The table lists the lattice parameter b and static permittivity of 7 crystals of space group P2. All values were calculated with PBEsol in VASP.

```
crystal,b (Å),static relative permittivity
Si3SnO8,5.2133,13
Y2TaNbO8,5.4063,17
LuYTa2O8,5.3800,17
Ti3GeO8,5.4453,48
La2TaNbO8,5.6626,17
Si2GeSnO8,5.2803,14
Sc2TaNbO8,5.6726,25
```

The static permittivity and the lattice parameter b tend to rise together. This holds for most, though not necessarily all, entries. An exception appears with Ti3GeO8 and La2TaNbO8. With 48, Ti3GeO8 has the higher static permittivity, while La2TaNbO8 has 17. The lattice parameter b of Ti3GeO8, 5.4453 Å, is smaller than the 5.6626 Å of La2TaNbO8. Calculations of this kind leave open whether each crystal can be made. Some of the crystals exist only on paper.